Computed band gap, volume per atom and effective hole mass across crystals that contain hafnium

Calculated with GFN1-xTB in tblite, the band gap, volume per atom and effective hole mass of 8 crystals that contain hafnium are collected in the table below.

\begin{tabular}{lrrr}
\hline
crystal & band gap (eV) & volume per atom (Å³) & hole mass (mₑ) \\
\hline
HfSi4GeN8 (R3m) & 1.8 & 9.659 & 1.052 \\
HfSi5N8 (R-3m) & 1.5 & 9.414 & 1.017 \\
HfSi4CN8 (Pm) & 1.5 & 11.030 & 2.220 \\
HfSi7C8 (P3m1) & 1.1 & 11.894 & 1.646 \\
HfSi2N4 (Imma) & 0.8 & 9.927 & 0.890 \\
Zr3HfS8 (P1) & 0.8 & 21.179 & 0.708 \\
Zr3HfSe2S6 (C2) & 0.7 & 24.499 & 0.472 \\
Zr3HfSe7S (C2) & 0.5 & 25.934 & 0.538 \\
\hline
\end{tabular}

- The effective hole mass ranges from 0.472 mₑ for Zr3HfSe2S6 to 2.220 mₑ for HfSi4CN8.
- Where the band gap is larger, the effective hole mass is usually larger too.
- HfSi4GeN8 and HfSi4CN8 run against this tendency: HfSi4GeN8 has the larger band gap (1.8 eV against 1.5 eV), yet its effective hole mass is smaller, 1.052 mₑ against 2.220 mₑ.
- Split by whether they contain sulfur, the crystals differ in mean effective hole mass: 0.573 mₑ for those 3, 1.365 mₑ for the others.